Calculated mean nearest-neighbour distance and density of states near the Fermi level for crystals of two elements

The table below gives the mean nearest-neighbour distance and density of states near the Fermi level of 14 crystals of two elements, calculated with PBEsol in VASP. The mean atomic mass comes from the formula of each crystal rather than from the calculations.

| crystal | structure | mean atomic mass (u) | mean nearest-neighbour distance (Å) | DOS within 0.2 eV of the Fermi level (states/eV per atom) |
|---|---|---|---|---|
| LuTi5 | P6/mmm | 69 | 2.7285 | 1.753 |
| ZnCo | CsCl type | 62 | 2.4539 | 1.454 |
| CoSn | R-3m | 89 | 2.6073 | 0.904 |
| Ta5W3 | Cmm2 | 182 | 2.7460 | 0.848 |
| FeAs | zinc blende | 65 | 2.2403 | 0.840 |
| LaPb2 | P6/mmm | 184 | 3.2863 | 0.727 |
| Ta3As5 | P4/mmm | 115 | 2.7588 | 0.689 |
| Ni3C | P6_322 | 47 | 1.8669 | 0.641 |
| PtB | NiAs type | 103 | 2.0799 | 0.483 |
| CoP4 | Immm | 37 | 2.3086 | 0.459 |
| ZrGe | NiAs type | 82 | 2.7565 | 0.360 |
| Hg2Pb | P6/mmm | 203 | 3.0825 | 0.344 |
| AlAg | Cmmm | 67 | 2.6989 | 0.270 |
| Si5C | P3m1 | 25 | 2.1244 | 0.133 |

The mean nearest-neighbour distance ranges from 1.8669 Å for Ni3C to 3.2863 Å for LaPb2. On the whole, the mean nearest-neighbour distance and the mean atomic mass rise together: a larger mean nearest-neighbour distance mostly goes with a higher mean atomic mass. Compare ZnCo with PtB: the mean nearest-neighbour distance is 2.4539 Å for ZnCo and 2.0799 Å for PtB, so ZnCo has the larger mean nearest-neighbour distance. Its mean atomic mass, however, is lower, 62 u against 103 u. LuTi5 and CoSn also run against the tendency: LuTi5 has the larger mean nearest-neighbour distance (2.7285 Å against 2.6073 Å), yet its mean atomic mass is lower (69 u against 89 u). The crystals Ta5W3 and ZrGe have nearly the same mean nearest-neighbour distance (2.7460 Å and 2.7565 Å), but clearly different values of the mean atomic mass: 182 u and 82 u.